# Calculated Debye temperature, longitudinal speed of sound and Young's modulus for crystals of space group Fm-3m

Below are 20 crystals of space group Fm-3m, each with its Debye temperature, longitudinal speed of sound and Young's modulus as calculated with MACE-MPA-0 in MACE 0.3.16.

| crystal | elastic Debye temperature (K) | longitudinal speed of sound (km/s) | Young's modulus (GPa) |
|---|---|---|---|
| Mn6AlGaC2 | 561 | 6.672 | 239.81 |
| SrCaNb2O6 | 526 | 7.374 | 189.15 |
| Cr3Mo | 526 | 7.091 | 290.97 |
| Cs2TaNbO6 | 517 | 6.493 | 263.11 |
| SrZr2PbO6 | 482 | 6.465 | 209.35 |
| CrMo3 | 457 | 6.817 | 289.26 |
| SrSn2PbO6 | 446 | 5.637 | 197.62 |
| ZrNiF6 | 446 | 6.397 | 100.34 |
| ZrZnF6 | 387 | 5.981 | 78.04 |
| TaFe3 | 371 | 5.177 | 201.98 |
| PrMg3 | 307 | 4.588 | 64.17 |
| Sr6SnPbO2 | 278 | 4.175 | 83.29 |
| RuMo3 | 276 | 5.576 | 123.48 |
| Cs2NaMoF6 | 267 | 3.831 | 51.50 |
| K2PtH6 | 222 | 3.191 | 24.50 |
| Ta3Nb | 182 | 3.940 | 82.91 |
| AcLa7 | 155 | 2.612 | 39.93 |
| Sr7Ca | 146 | 2.985 | 17.73 |
| FeAu7 | 141 | 2.987 | 56.71 |
| Cs2HfCl6 | 105 | 1.807 | 9.34 |

Crystals with a higher longitudinal speed of sound mostly have a higher Young's modulus too. SrCaNb2O6 and Cs2TaNbO6 go against this. SrCaNb2O6 has the higher longitudinal speed of sound, 7.374 km/s to 6.493 km/s, while its Young's modulus of 189.15 GPa is lower than the 263.11 GPa of Cs2TaNbO6.